Volume per atom and effective electron mass of crystals that contain bromine

Below you'll find volume per atom and effective electron mass for 9 crystals that contain bromine. These are calculated values. I used VASP with r2SCAN+D3(BJ).

| crystal | structure | volume per atom (Å³) | electron mass (mₑ) |
|---|---|---|---|
| CsPbBr3 | cubic perovskite | 40.976 | 0.219 |
| BiTeBr | Pnma | 33.663 | 0.272 |
| CsBr | CsCl type | 39.379 | 0.316 |
| Cd3Br4Cl2 | P-1 | 27.676 | 0.317 |
| InCuBr4 | C2/m | 26.726 | 0.428 |
| BeBr2 | Ibam | 26.402 | 0.550 |
| Be2IBr3 | Cm | 28.904 | 0.556 |
| GaCuBr4 | P2/m | 24.666 | 1.023 |
| H3CBr | P2_1/c | 13.294 | 1.191 |

For volume per atom, CsPbBr3 is at the top with 40.976 Å³. H3CBr is at the bottom with 13.294 Å³. There is a rough inverse trend. A larger volume per atom mostly comes with a smaller effective electron mass. The trend breaks for Be2IBr3 and InCuBr4. Their volumes per atom are 28.904 Å³ and 26.726 Å³, their effective electron masses 0.556 mₑ and 0.428 mₑ. So Be2IBr3 has the larger volume per atom but a larger effective electron mass.